# A table of films that contain tellurium with minimum direct gap and electron affinity

The table below has 12 films that contain tellurium in it. The columns are minimum direct gap and electron affinity. None of it is measured. It all comes from LDA runs in GPAW. Before these runs, the structures had already been relaxed, using PBEsol.

| crystal | crystal structure | film | minimum direct gap (eV) | electron affinity (eV) |
|---|---|---|---|---|
| Cd2HgTe2Se(11-20) | P3m1 | 6.7 Å | 1.12 | 4.312 |
| GeSnTe2(010) | Cm | 6.4 Å | 0.55 | 4.247 |
| Ge2SnTe2Se(010) | Cm | 10.4 Å | 0.64 | 4.233 |
| In4Te3O3(010) | Cm | 4.2 Å | 1.49 | 4.184 |
| SnPbTeSe(11-20) | R3m | 8.8 Å | 0.75 | 4.148 |
| GeTe(11-20) | R3m | 16.6 Å | 0.64 | 4.146 |
| SnPbTe2(110) | – | 10 Å, Sn at the surface | 0.23 | 4.094 |
| LiBiTeSe(100) | Pmn2_1 | 4.4 Å | 1.17 | 3.899 |
| MgCdTe2(11-20) | P3m1 | 9.1 Å | 1.99 | 3.874 |
| LiInTe2(11-20) | P3m1 | 4.5 Å | 2.11 | 3.733 |
| ZnBe2CdTe3Se(010) | Cm | 10.3 Å | 2.05 | 3.629 |
| Zn2TeSe(110) | – | 8 Å, Te at the surface | 1.62 | 3.594 |

The minimum direct gap runs from 0.23 eV for SnPbTe2(110) up to 2.11 eV for LiInTe2(11-20). Put the electron affinity next to the minimum direct gap. Mostly, when one goes up, the other goes down.

Here's an exception. The electron affinity of Cd2HgTe2Se(11-20), 4.312 eV, is larger than the 4.094 eV of SnPbTe2(110). Even so, the minimum direct gap of Cd2HgTe2Se(11-20) is larger: 1.12 eV, where SnPbTe2(110) has 0.23 eV. There are 4 crystals here that contain tin. On average their minimum direct gap is 0.54 eV, against 1.52 eV for the remaining ones.